### Calculated work function and density of states near the Fermi level of films that contain strontium

This table brings together 11 films that contain strontium and reports their work function and density of states near the Fermi level, which we compute with PBEsol in VASP. We take the geometries from an earlier relaxation with PBE.

```
crystal              crystal structure                     film  work function (eV)  DOS within 0.2 eV of the Fermi level (states/eV per atom)
SrMgFeO4(001)                        –  12 Å, Mg at the surface               4.716                                                      0.181
SrCdFeO4(001)                        –  12 Å, Cd at the surface               4.631                                                      0.275
SrNi2Ge2(100)                   I4/mmm                    8.4 Å               3.969                                                      0.590
Sr2Ca3Al5Si5(11-20)                  –  10 Å, Sr at the surface               3.687                                                      0.437
Sr2Ca3Si10(11-20)                    –  10 Å, Sr at the surface               3.498                                                      0.247
SrPtSi(001)                      P2_13                   13.1 Å               3.393                                                      0.456
SrSi(001)                         Cmcm                    6.1 Å               3.046                                                      1.088
Sr2N(11-20)                       R-3m                    9.6 Å               2.266                                                      0.413
Sr4Ca6N5(11-20)                      –   9 Å, Sr at the surface               2.265                                                      0.388
Sr2VO4(001)                     I4/mmm                   12.8 Å               1.940                                                      0.373
Sr2CoH6(111)                     Fm-3m                    8.6 Å               1.211                                                      0.259
```

SrMgFeO4(001) has the largest work function in the table, 4.716 eV, and Sr2CoH6(111) the smallest, 1.211 eV. In this set, the density of states near the Fermi level does not follow the work function in any recognizable way.